The table lists the densities of states near the Fermi level of 11 crystals of space group Pnma, calculated with PBE in CP2K. We relax all structures with PBEsol before these calculations. Unlike the other columns, the mean atomic mass follows from the formula rather than from the calculations.

| crystal | mean atomic mass (u) | DOS within 0.2 eV of the Fermi level (states/eV per atom) |
|---|---|---|
| PtSi | 111.6 | 0.225 |
| PtGe | 133.9 | 0.248 |
| CrP | 41.5 | 0.833 |
| PdGe | 89.5 | 0.287 |
| RhGe | 87.8 | 0.432 |
| FeB | 33.3 | 0.746 |
| TiB | 29.3 | 0.492 |
| PdB | 58.6 | 0.394 |
| CoSi | 43.5 | 0.423 |
| CoP | 45.0 | 0.519 |
| YCu | 76.2 | 0.675 |

The density of states near the Fermi level ranges from 0.225 states/eV per atom for PtSi up to 0.833 states/eV per atom for CrP. A higher mean atomic mass usually goes with a lower density of states near the Fermi level in this set. YCu and CoSi go the other way. YCu has the higher mean atomic mass, 76.2 u against 43.5 u, and still its density of states near the Fermi level is higher, 0.675 states/eV per atom against 0.423 states/eV per atom. We see a further exception in CrP versus TiB. The mean atomic mass of CrP is higher (41.5 u against 29.3 u for TiB), and still the density of states near the Fermi level of CrP is higher, at 0.833 states/eV per atom against 0.492 states/eV per atom. Crystals that contain germanium, 3 in all, average 0.322 states/eV per atom in density of states near the Fermi level, against 0.538 states/eV per atom for the remainder.